For 13 crystals that contain molybdenum, the formation energy and mean nearest-neighbour distance were determined by calculation. The method was LDA and the code was VASP.

| crystal | structure | formation energy (eV/atom) | mean nearest-neighbour distance (Å) |
|---|---|---|---|
| Rh5Mo | P-62m | -0.18 | 2.6476 |
| NiMo | P4/mmm | -0.02 | 2.5945 |
| TaW14Mo | I-42m | 0.07 | 2.5648 |
| Ta5Mo3 | R32 | 0.04 | 2.6224 |
| Hf3TiMo2N6 | P-62m | -1.61 | 2.1571 |
| TaMo7 | C2/m | -0.07 | 2.7004 |
| MoTe3O12 | Im-3m | -1.37 | 1.8768 |
| HfMo3N4 | P-6m2 | -0.95 | 2.1294 |
| Ru5Mo3 | R32 | 0.15 | 2.4763 |
| Sr4Cr2WMoO12 | I4/mmm | -2.88 | 2.0525 |
| Li5MoP2N | P4/mmm | -0.60 | 2.1313 |
| Ta3MoC4 | Pm-3m | -0.47 | 2.1994 |
| NbMo | P4/mmm | 0.20 | 2.6312 |

- TaMo7 shows the largest mean nearest-neighbour distance of the set (2.7004 Å). At the other end lies MoTe3O12, with 1.8768 Å.
- In broad terms, the mean nearest-neighbour distance tends to be larger where the formation energy is higher.
- Comparing Ru5Mo3 with Rh5Mo illustrates a departure from the trend. With a formation energy of 0.15 eV/atom against -0.18 eV/atom, Ru5Mo3 might be expected to follow the pattern, yet its mean nearest-neighbour distance of 2.4763 Å is smaller than the 2.6476 Å found for Rh5Mo.
- Likewise, TaW14Mo exceeds TaMo7 in formation energy, with a higher value of 0.07 eV/atom against -0.07 eV/atom, whilst its mean nearest-neighbour distance of 2.5648 Å is smaller than the 2.7004 Å obtained for TaMo7.